We calculate the effective electron mass and minimum direct gap of 12 crystals of two elements with LAK in VASP 6.6.1, and the table below gives the results. These calculations start from structures that we relax beforehand with r2SCAN. The mean atomic mass does not come from the calculations: it follows from the formula.

```
crystal           electron mass (mₑ)  minimum direct gap (eV)  mean atomic mass (u)
Si11Sn (Cm)                      0.3                    0.545                 35.64
Si5Sn3 (Pm)                      0.2                    0.847                 62.07
Sn3N4 (I-43d)                    0.1                    0.872                 58.88
P2Se5 (Fdd2)                     0.5                    1.095                 65.26
Ga3Fe (P4_2/mnm)                 1.0                    1.100                 66.25
ZrSe2 (Pca2_1)                   1.2                    1.267                 83.06
P2S5 (Fdd2)                      0.6                    2.073                 31.75
Y2Se3 (Immm)                     0.5                    2.432                 82.95
SnO2 (Fd-3m)                     0.3                    2.732                 50.24
ZrO2 (C2/m)                      2.3                    5.274                 41.07
SiO2 (P6_3/mmc)                  0.6                    5.593                 20.03
HfO2 (C2/m)                      2.4                    5.953                 70.16
```

We see minimum direct gap and effective electron mass move together in most rows: a crystal with a larger minimum direct gap usually has a larger effective electron mass. SnO2 and Ga3Fe go against this tendency: SnO2 has the larger minimum direct gap (2.732 eV against 1.100 eV), yet its effective electron mass is smaller, 0.3 mₑ against 1.0 mₑ. Averaged over the 4 crystals that contain tin, the effective electron mass is 0.2 mₑ, against 1.1 mₑ for the remaining crystals. The effective electron mass ranges from 0.1 mₑ for Sn3N4 to 2.4 mₑ for HfO2.